Here are 7 crystals of space group P3m1 with their bulk modulus, elastic constant C11 and formation energy. The values come from SevenNet-0 calculations run in SevenNet. The values for mean atomic mass follow from the formula alone and weren't calculated.

```
crystal        bulk modulus (GPa)  C11 (GPa)  mean atomic mass (u)  formation energy (eV/atom)
Mg2HgTe2Se                  35.74       51.1                 97.23                     -0.7190
AlIn2As3                    49.60       82.6                 80.23                     -0.3034
Mg2ZnCd3Se2S4               50.66       73.3                 61.45                     -0.8799
ZnBeS2                      75.83      122.5                 34.63                     -0.8808
CoNiIrSi6                  172.09      180.5                 53.15                     -0.4524
CoNi2Pt2Si4                183.54      273.0                 75.42                     -0.4146
AgRh2Ru                    215.83      298.3                103.69                      0.2289
```

Of all the crystals listed, AgRh2Ru has the highest elastic constant C11 and Mg2HgTe2Se the lowest elastic constant C11: 298.3 GPa and 51.1 GPa, respectively. As a rule, a higher elastic constant C11 goes along with a higher bulk modulus in this table, though it doesn't hold for every pair. It doesn't hold for AlIn2As3 and Mg2ZnCd3Se2S4. With 82.6 GPa against 73.3 GPa, AlIn2As3 has the higher elastic constant C11 of the two, yet its bulk modulus (49.60 GPa) is lower than that of Mg2ZnCd3Se2S4 (50.66 GPa).

Whether each of these crystals can actually be made isn't something these calculations reveal, and some of them exist only on paper.